### Debye temperature, longitudinal speed of sound, density of states near the Fermi level and mean nearest-neighbour distance across crystals that contain platinum

We calculated the Debye temperature, longitudinal speed of sound, density of states near the Fermi level and mean nearest-neighbour distance for 17 crystals that contain platinum, using PBEsol in GPAW 26.7.0, and collected the results in the table that follows.

| crystal | structure | elastic Debye temperature (K) | longitudinal speed of sound (km/s) | DOS within 0.2 eV of the Fermi level (states/eV per atom) | mean nearest-neighbour distance (Å) |
|---|---|---|---|---|---|
| PtBi | NiAs type | 177.4 | 3.364 | 0.46 | 2.806 |
| BaPt2 | cubic Laves | 224.9 | 3.640 | 0.55 | 2.963 |
| PtSn2 | fluorite | 189.2 | 3.646 | 0.35 | 2.793 |
| In2Pt | antifluorite | 202.1 | 3.707 | 0.38 | 2.754 |
| LiGaInPt | F-43m | 220.3 | 3.759 | 0.23 | 2.740 |
| LiIn2Pt | Heusler | 239.2 | 3.767 | 0.25 | 2.817 |
| PdPtSe2 | P-3m1 | 124.0 | 3.775 | 0.51 | 2.618 |
| Mg2Pt | antifluorite | 244.6 | 4.034 | 0.29 | 2.692 |
| PdPt5Ge3 | Amm2 | 223.5 | 4.101 | 0.21 | 2.498 |
| Cu2PtW | P4/mmm | 213.6 | 4.186 | 1.20 | 2.656 |
| LiMg2Pt | Heusler | 314.4 | 4.400 | 0.37 | 2.760 |
| PtGe2 | Pnnm | 296.0 | 4.402 | 0.35 | 2.500 |
| ZnPt | P4/mmm | 302.2 | 4.406 | 0.22 | 2.653 |
| Al2PtW | P4/mmm | 359.0 | 5.063 | 0.48 | 2.663 |
| Ni3Pt | Cu3Au type | 410.8 | 5.336 | 1.60 | 2.548 |
| PtRu2 | CdI2 type | 454.0 | 5.855 | 1.03 | 2.609 |
| PtRu3 | Cu3Au type | 512.6 | 6.353 | 0.99 | 2.686 |

There is a tendency here: where the longitudinal speed of sound is higher, the Debye temperature is usually higher too. Compare PdPtSe2 with BaPt2. The longitudinal speed of sound is higher for PdPtSe2 (3.775 km/s against 3.640 km/s), but the Debye temperature of PdPtSe2 is lower (124.0 K against 224.9 K). If you run down the column, PtRu3 has the highest longitudinal speed of sound at 6.353 km/s, and PtBi has the lowest at 3.364 km/s.